**Crystals of space group R3m that contain selenium: calculated minimum direct gaps**

For 19 crystals of space group R3m that contain selenium, the minimum direct gaps were calculated with HSE06 using VASP, and the values are given below. All calculations were performed on structures previously relaxed with PBE. It should be kept in mind that the mean atomic mass is given by the formula alone.

| crystal | mean atomic mass (u) | minimum direct gap (eV) |
|---|---|---|
| Mg4Se3O | 43.77 | 2.3 |
| Mg4Se3S | 45.77 | 3.5 |
| Mg4TeSe3 | 57.72 | 2.4 |
| Zn2SeS | 60.45 | 2.5 |
| Mg4CdSe5 | 60.45 | 2.6 |
| Mg2Zn3Se5 | 63.96 | 2.5 |
| Mg5Te3Se2 | 66.23 | 2.6 |
| SrMgTeSe | 79.62 | 2.6 |
| Zn5Te3Se2 | 86.76 | 1.4 |
| BaMgTeSe | 92.05 | 2.5 |
| ZnSnTeSe | 97.67 | 0.6 |
| ZnHgSe2 | 105.98 | 0.7 |
| Cd2TeSe | 107.85 | 0.9 |
| MgHgTeSe | 107.87 | 0.9 |
| MgPbTeSe | 109.52 | 1.4 |
| NaBiTeSe | 109.64 | 1.9 |
| Cd5Te3Se2 | 110.28 | 1.0 |
| Cd7Te5Se2 | 113.06 | 1.1 |
| GeSn4Te4Se | 113.68 | 0.7 |

The minimum direct gap ranges from 0.6 eV for ZnSnTeSe to 3.5 eV for Mg4Se3S. A tendency is seen for the minimum direct gap to fall as the mean atomic mass rises: a higher mean atomic mass mostly goes with a smaller minimum direct gap.

One exception is given by Mg5Te3Se2, whose mean atomic mass (66.23 u) is higher than that of Mg4Se3O (43.77 u) while its minimum direct gap (2.6 eV) is larger than that of Mg4Se3O (2.3 eV). A further exception is found for Cd7Te5Se2 and ZnSnTeSe: the mean atomic mass of Cd7Te5Se2 is higher (113.06 u against 97.67 u), yet its minimum direct gap is larger (1.1 eV against 0.6 eV). Among the crystals, 10 contain magnesium. Their mean minimum direct gap is 2.3 eV, against 1.2 eV for the remainder.